For 8 crystals of space group P6_3/m, the density, formation energy and volume per atom were calculated with LDA in VASP. The results are given below. The column for mean atomic mass is derived from the formula of each crystal and involves no calculation.

```
crystal   density (g/cm³)  formation energy (eV/atom)  mean atomic mass (u)  volume per atom (Å³)
YH3O3               4.131                      -2.298                  20.0                  8.04
Si3N4               3.222                      -1.467                  20.0                 10.33
LaH3O3              4.776                      -2.253                  27.1                  9.43
La2Si3O9            4.361                      -3.457                  36.1                 13.76
Sn3N4               6.027                       0.024                  58.9                 16.22
LaCl3               4.108                      -2.677                  61.3                 24.78
AgMo3S3             7.027                      -0.529                  70.3                 16.61
AgW3S3             10.676                      -0.332                 107.9                 16.79
```

As a rule, the density rises as the mean atomic mass rises, although individual crystals deviate. LaCl3 is an exception to this: its mean atomic mass is higher than that of LaH3O3 (61.3 u against 27.1 u), yet its density is lower (4.108 g/cm³ against 4.776 g/cm³). With a volume per atom of 24.78 Å³, the atoms of LaCl3 occupy more space than those of LaH3O3, which need 9.43 Å³. This outweighs their larger mass and makes LaCl3 the less dense crystal. The largest and smallest values of density are found for AgW3S3 (10.676 g/cm³) and Si3N4 (3.222 g/cm³) respectively.